**Calculated values of distance to the site's neighbours and change in volume per atom for point defects in crystals that contain scandium**

The table lists the distance to the site's neighbours and change in volume per atom of 20 point defects in crystals that contain scandium, calculated with PET-MAD-S 1.6 in UPET.

```
crystal,crystal structure,defect,mean distance to neighbours (Å),change in volume (%)
ScTe,NiAs type,"25% S, +1% biaxial strain in the (0001) plane",2.773,-4.19
ScZr2CN2,P3m1,12.5% Nb,2.284,-1.18
ScInCu2,Heusler,"Al-doped, cell of 32 atoms",2.617,-1.17
Sc6In2CN,Fm-3m,"Ga-doped, cell of 40 atoms",3.140,-0.74
Sc3GaInN5,Cm,"Mg-doped, cell of 30 atoms",2.248,-0.70
Sc3AlC,Pm-3m,12.5% Ga,3.169,-0.37
Sc2InN3,P-3m1,"Sn-doped, cell of 48 atoms",2.236,-0.09
YSc4InN6,C2,"O-doped, cell of 36 atoms",2.354,-0.06
YSc5N6,P-3m1,4.17% O,2.305,-0.06
Sc4InN5,R-3m,6.67% O,2.305,0.07
YSc3Al2N6,Pmm2,16.7% O,2.250,0.22
ScAlN2,C2/m,"Ga-doped, +1% biaxial strain in the (001) plane, cell of 32 atoms",2.172,0.32
Lu3Sc2N5,R-3m,6.67% O,2.387,0.35
Sc3AlIn2N6,Cm,8.33% O,2.303,0.38
ScNbIr6B,F-43m,"Sn-doped, cell of 36 atoms",2.881,0.45
YSc2Al2N5,R3m,6.67% C,2.296,0.64
Sc2AgGeN4,P-6m2,"In-doped, cell of 32 atoms",2.231,0.76
Sc2AlSi2,P4/mbm,"Tl-doped, cell of 30 atoms",2.751,1.78
ScVO4,I4_1/amd,"Nb-doped, cell of 36 atoms",1.830,1.79
ScInSe2,R3m,"Sb-doped, cell of 52 atoms",3.033,2.20
```

The change in volume per atom and the distance to the site's neighbours did not show any consistent trend with respect to each other in this set.